# Table of band gap, volume per atom and density for crystals that contain oxygen

For 15 crystals that contain oxygen, we calculated the band gap, volume per atom and density with PBE+D3(BJ), running GPAW. Here is what came out. The mean atomic mass is given by the formula of each crystal and is not an output of the calculations.

| crystal | band gap (eV) | mean atomic mass (u) | volume per atom (Å³) | density (g/cm³) |
|---|---|---|---|---|
| GeO2 (fluorite) | 0.000 | 34.9 | 9.183 | 6.307 |
| AlGaO3 (R-3) | 3.803 | 28.9 | 9.385 | 5.121 |
| GeO2 (rutile) | 1.309 | 34.9 | 9.612 | 6.025 |
| ZnCdC2O6 (R-3) | 3.245 | 29.8 | 10.575 | 4.676 |
| Zn4SiSnO8 (F-43m) | 1.353 | 38.3 | 10.834 | 5.872 |
| Al2SiPbO6 (P-3m1) | 0.000 | 38.5 | 11.555 | 5.536 |
| Si2N2O (Imm2) | 5.041 | 20.0 | 12.019 | 2.768 |
| SnO2 (rutile) | 0.944 | 50.2 | 12.291 | 6.787 |
| ZrSnO4 (P-3m1) | 2.326 | 45.7 | 13.815 | 5.488 |
| Ge2N2O (Imm2) | 2.552 | 37.9 | 13.872 | 4.532 |
| CuSn2O3 (Cmm2) | 0.000 | 58.2 | 16.532 | 5.842 |
| As2Se2O (P4/nmm) | 0.000 | 64.8 | 18.494 | 5.814 |
| Bi2S2O (P4/nmm) | 0.847 | 99.6 | 21.564 | 7.671 |
| CaZrI2O2 (P4mm) | 1.015 | 69.5 | 21.935 | 5.263 |
| Sb4TeSe4O (Cm) | 0.000 | 94.7 | 26.344 | 5.966 |

As a rough rule here, the higher the density, the smaller the band gap. Compare GeO2 (rutile) with Al2SiPbO6. The density is higher for GeO2 (rutile) (6.025 g/cm³ against 5.536 g/cm³), but the band gap of GeO2 (rutile) is larger (1.309 eV against 0.000 eV). For the 3 crystals that contain silicon, the density comes to 4.725 g/cm³ on average, against 5.791 g/cm³ for the remaining ones.